**Effective hole mass and transverse speed of sound calculated for crystals that contain gallium**

This memo collects calculated effective hole mass and transverse speed of sound for 14 crystals that contain gallium. The calculations were run with PBEsol in Quantum ESPRESSO 7.5.

| crystal | structure | hole mass (mₑ) | transverse speed of sound (km/s) |
|---|---|---|---|
| YGaO3 | R3c | 2.4 | 3.4 |
| Ga2O3 | R-3c | 1.4 | 3.9 |
| YGaN2 | P-4m2 | 1.4 | 2.5 |
| AlGaO3 | R3m | 0.8 | 4.5 |
| GaBN2 | P3m1 | 0.7 | 5.1 |
| GaB3N4 | P-43m | 0.7 | 7.2 |
| GaAl3N4 | P-43m | 0.6 | 5.4 |
| Mg2GaAgSe4 | I-42m | 0.4 | 1.9 |
| GaB2P3 | Imm2 | 0.3 | 5.3 |
| Al2Ga2InP5 | I-4m2 | 0.3 | 3.5 |
| AlGa2P3 | I-4m2 | 0.3 | 3.8 |
| GaBAs2 | P-4m2 | 0.2 | 3.5 |
| AlGaTlP3 | P3m1 | 0.1 | 2.8 |
| Ga3As2P | P3m1 | 0.1 | 3.1 |

There is no clear connection between the transverse speed of sound and the effective hole mass of these crystals.